Values of mean nearest-neighbour distance and minimum optical phonon frequency for crystals that contain oxygen

In the following table, 11 crystals that contain oxygen are compared by their mean nearest-neighbour distance and minimum optical phonon frequency, as calculated with r2SCAN+rVV10 in the unnamed code.

| crystal | structure | mean nearest-neighbour distance (Å) | min. optical phonon at Γ (cm⁻¹) |
|---|---|---|---|
| HfGeSn2O8 | Pm | 1.9743 | 43.6 |
| GaInCu2O4 | P-3m1 | 1.8972 | 43.0 |
| CaZnO2 | P3m1 | 2.0223 | 106.3 |
| HfTiPb2O6 | P4mm | 2.0409 | 40.5 |
| Ba2NbAlO6 | Fm-3m | 2.1400 | 141.9 |
| ZnCdO2 | P3m1 | 2.0086 | 62.0 |
| InOF | Fddd | 2.1353 | -38.5 |
| HfTiPb2O6 | Pmm2 | 2.0375 | -34.1 |
| Ba2TiPbO6 | P4mm | 2.1402 | 84.3 |
| Sr4TaNbAl2O12 | I4/mmm | 2.0763 | -164.4 |
| Ba2TiPbO6 | Fm-3m | 2.1738 | 74.4 |

At 141.9 cm⁻¹, Ba2NbAlO6 has the highest minimum optical phonon frequency in the table, and Sr4TaNbAl2O12, at -164.4 cm⁻¹, has the lowest. No clear relation between the minimum optical phonon frequency and the mean nearest-neighbour distance is apparent in this table. For the 3 crystals that contain barium, the mean minimum optical phonon frequency comes to 100.2 cm⁻¹, whereas the other crystals average 7.3 cm⁻¹. Negative entries in the phonon frequency table represent imaginary frequencies. Such frequencies show that the structure is unstable in the form given.